Crystals that contain gallium: formation energies

For 13 crystals that contain gallium, the table gives the formation energies as calculated in SIESTA 5.4.2 at the PBE level. No calculation is needed for the mean atomic mass, since the formula determines it.

| crystal | mean atomic mass (u) | formation energy (eV/atom) |
|---|---|---|
| Sc2GaInS6 (P-3m1) | 47 | -1.1856 |
| Al3Ga3SbAs5 (P3m1) | 66 | -0.3631 |
| Ga6BSb7 (R3m) | 92 | -0.0169 |
| GaAlAs2 (R3m) | 62 | -0.4381 |
| ScGa2InN4 (Pm) | 44 | -0.7513 |
| AlGaIn2Sb2As2 (P1) | 90 | -0.2062 |
| AlGa2SbAs2 (I-4m2) | 73 | -0.3136 |
| Ga3InSb4 (Pm) | 101 | -0.1330 |
| Hf6GaSn (P-6m2) | 157 | -0.2073 |
| GaW4Te8 (F-43m) | 140 | 0.0488 |
| AlGa2As3N6 (Cm) | 40 | -0.1908 |
| GaPb (R-3m) | 138 | 0.0960 |
| Al2Ga3BP6 (Cm) | 38 | -0.4079 |

Compared pair by pair, the crystal whose formation energy is higher usually has the higher mean atomic mass too. The tendency does not hold for Ga6BSb7 and Hf6GaSn. Although Ga6BSb7 has a higher formation energy (-0.0169 eV/atom against -0.2073 eV/atom), its mean atomic mass of 92 u is lower than the 157 u of Hf6GaSn. Likewise, the mean atomic mass of AlGa2As3N6 is lower than that of Al3Ga3SbAs5 (40 u against 66 u), even though AlGa2As3N6 has the higher formation energy, -0.1908 eV/atom against -0.3631 eV/atom. Similar formation energies do not guarantee similar mean atomic masses: AlGaIn2Sb2As2 has -0.2062 eV/atom and 90 u, Hf6GaSn has -0.2073 eV/atom and 157 u.